Each of the 16 films with (110) faces that contain oxygen below appears with its ionisation energy, band gap, electron affinity and surface energy, computed with PBE in GPAW.

| crystal | crystal structure | film | ionisation energy (eV) | band gap (eV) | electron affinity (eV) | surface energy (J/m²) |
|---|---|---|---|---|---|---|
| SiCO4(110) | C222_1 | 4.5 Å | 8.54 | 6.388 | 2.16 | 0.4 |
| ZrSiO4(110) | I4_1/amd | 9.4 Å | 7.79 | 4.174 | 3.61 | 1.1 |
| SiO2(110) | I-4 | 6.3 Å | 8.13 | 3.474 | 4.66 | 1.6 |
| ZrTiO4(110) | Pmc2_1 | 7.2 Å | 7.45 | 3.440 | 4.01 | 0.4 |
| HfO2(110) | I4_1/amd | 7.1 Å | 5.93 | 3.316 | 2.61 | 1.7 |
| Mg2As2O7(110) | C2/m | 5.2 Å | 7.63 | 3.164 | 4.47 | 0.5 |
| TaBiO4(110) | I4_1/amd | 10.6 Å | 7.35 | 3.014 | 4.34 | 0.5 |
| ZrO2(110) | I4_1/amd | 4.3 Å | 5.29 | 2.701 | 2.58 | 1.6 |
| NbBO4(110) | I4_1/amd | 4.4 Å | 7.83 | 2.495 | 5.34 | 1.2 |
| CaO(110) | rock salt | 13.7 Å | 3.65 | 2.223 | 1.43 | 1.5 |
| BiVO4(110) | I4_1/amd | 7.8 Å | 7.48 | 2.158 | 5.32 | 0.5 |
| Na2HgO2(110) | I4/mmm | 4.9 Å | 4.76 | 1.996 | 2.77 | 0.2 |
| NaAgO(110) | half-Heusler | 4.0 Å | 4.80 | 0.730 | 4.07 | 0.3 |
| MgCdO2(110) | P4/mmm | 6.9 Å | 4.26 | 0.440 | 3.82 | 0.5 |
| CdPdO2(110) | Pmna | 7.0 Å | 5.22 | 0.414 | 4.80 | 0.9 |
| VCrO4(110) | I4_1md | 4.6 Å | 5.94 | 0.389 | 5.55 | 0.5 |

The band gap and the surface energy show no clear relation in this table. With almost equal band gap, 3.474 eV for SiO2(110) and 3.440 eV for ZrTiO4(110), the two differ clearly in surface energy: 1.6 J/m² against 0.4 J/m². At 1.7 J/m², the surface energy of HfO2(110) is the highest in the table, while Na2HgO2(110) has the lowest, 0.2 J/m².